For 8 crystals that contain phosphorus, the table lists the elastic constant C33, Young's modulus and mean nearest-neighbour distance as computed with PET-OMat-S. I ran all calculations in UPET 0.3.1.

```
crystal	structure	C33 (GPa)	Young's modulus (GPa)	mean nearest-neighbour distance (Å)
Ba2PBr	R-3m	37	36.73	3.29
SrVP2	I4/mmm	137	109.78	2.65
AlGa4P3N2	R3m	221	136.84	2.15
In4Sb2AsP	R3m	82	52.01	2.71
In7AsP6	R3m	110	76.43	2.59
In5As2P3	I-4m2	79	73.71	2.61
Sc2BiP	R-3m	102	64.22	2.74
Al2Ga6AsP7	P3m1	167	116.06	2.39
```

Crystals with a higher elastic constant C33 tend to have a higher Young's modulus as well. An exception: In4Sb2AsP has a higher elastic constant C33 than In5As2P3 (82 GPa against 79 GPa), yet its Young's modulus of 52.01 GPa is lower than the 73.71 GPa of In5As2P3. At the upper end of the elastic constant C33 values lies AlGa4P3N2 with 221 GPa. At the lower end lies Ba2PBr with 37 GPa.